Calculated work function and surface energy of films that contain platinum

We calculated the work function and surface energy of 10 films that contain platinum. The method was PBEsol, and the runs were done in GPAW.

```
crystal,crystal structure,film,work function (eV),surface energy (J/m²)
Sr2AgPtAs2(11-20),P-6m2,8.7 Å,3.8,0.955
PtBi(10-10),NiAs type,3.8 Å,4.7,0.699
Pd2Pt(0001),P-3m1,6.7 Å,5.4,1.786
FeCoPt2(110),Pmmm,4.3 Å,5.3,2.025
PdPt5Ge3(010),Amm2,5.8 Å,5.1,1.640
PtGe(010),Pnma,3.7 Å,5.0,0.961
CoPt(001),Pmma,4.6 Å,5.4,2.050
CoPtSi4(11-20),R-3m,7.7 Å,5.1,1.585
PdPtBiSb(11-20),P3m1,6.3 Å,4.6,0.889
MnFeCoPt(110),P4mm,8.0 Å,4.9,2.318
```

MnFeCoPt(110) has the highest surface energy here, 2.318 J/m². PtBi(10-10) has the lowest, 0.699 J/m². Now compare the surface energy with the work function. Crystals whose surface energy is higher mostly have a larger work function too. This is a tendency, not a strict rule. Not every pair follows this. For MnFeCoPt(110), the surface energy is 2.318 J/m², above the 1.786 J/m² of Pd2Pt(0001). But the work function of MnFeCoPt(110) is 4.9 eV, which is smaller than the 5.4 eV of Pd2Pt(0001). One more exception involves Sr2AgPtAs2(11-20) and PtBi(10-10). On surface energy, Sr2AgPtAs2(11-20) is ahead with the higher value: 0.955 J/m² against 0.699 J/m². On work function, though, Sr2AgPtAs2(11-20) comes out smaller: 3.8 eV against 4.7 eV. Take Sr2AgPtAs2(11-20) and PtGe(010). The surface energy barely differs, 0.955 J/m² versus 0.961 J/m². The work function does differ, 3.8 eV versus 5.0 eV.